Table of band gaps for crystals that contain cadmium

For 8 crystals that contain cadmium, I calculated the band gaps with G0W0@PBE in VASP, and the results are in the table below. For the geometries, I used structures relaxed with r2SCAN. The mean atomic mass in the table is not a calculated result. It follows directly from the formula.

```
crystal	structure	band gap (eV)	mean atomic mass (u)
V2Cd2O7	C2/m	4.317	40
KCdCO3F	P-6m2	4.141	33
MgZn2CdO4	Pm	1.947	41
CdS	zinc blende	1.875	72
CdSe	zinc blende	1.215	96
Zn3CdO4	Cm	1.131	47
CaCd2As2	P-3m1	0.706	83
SrCd2As2	P-3m1	0.613	92
```

Looking at band gap, V2Cd2O7 comes out highest at 4.317 eV and SrCd2As2 lowest at 0.613 eV. Broadly speaking, a crystal with a larger band gap has a lower mean atomic mass, but the pattern is not strict. Compare CdSe with CaCd2As2. The band gap of CdSe is larger (1.215 eV against 0.706 eV), and still its mean atomic mass of 96 u is higher than that of CaCd2As2, which is 83 u. Taking the 4 crystals that contain oxygen, the mean band gap is 2.884 eV, against 1.102 eV for the rest.